A table of formation energy, mean nearest-neighbour distance and density for crystals that contain nitrogen

Below are the formation energy, mean nearest-neighbour distance and density of 13 crystals that contain nitrogen. None of these numbers comes from experiment. They were all calculated in the unnamed code at the LDA level.

| crystal | structure | formation energy (eV/atom) | mean nearest-neighbour distance (Å) | density (g/cm³) |
|---|---|---|---|---|
| Sc3InN4 | Pmmm | −1.679 | 2.22 | 5.7 |
| In4PN3 | P-43m | −0.032 | 2.21 | 6.4 |
| Zr2MoN3 | Immm | −1.603 | 2.20 | 8.1 |
| Hf5WMo2N8 | Pm | −1.481 | 2.18 | 13.4 |
| NbWCN | Fdd2 | −0.790 | 2.17 | 12.2 |
| W2MoN3 | Immm | −0.279 | 2.11 | 14.3 |
| Mn6NiIrN2 | P4/mmm | −0.336 | 1.97 | 10.3 |
| AlBAsN | P-6m2 | −0.290 | 1.86 | 3.5 |
| Sc3B5N8 | P3m1 | −0.698 | 1.74 | 3.2 |
| SiGe3N4O2 | P1 | −1.096 | 1.72 | 4.3 |
| SiGeN2O | P2_1 | −1.385 | 1.69 | 3.8 |
| Al2B4PN5 | P3m1 | −1.002 | 1.65 | 3.3 |
| AlB5N6 | P-6m2 | −0.957 | 1.51 | 2.3 |

Now compare formation energy and mean nearest-neighbour distance. In this table there is no clear relation between them. In this set, In4PN3 has the highest formation energy: −0.032 eV/atom. Sc3InN4 lies at the other end, with −1.679 eV/atom.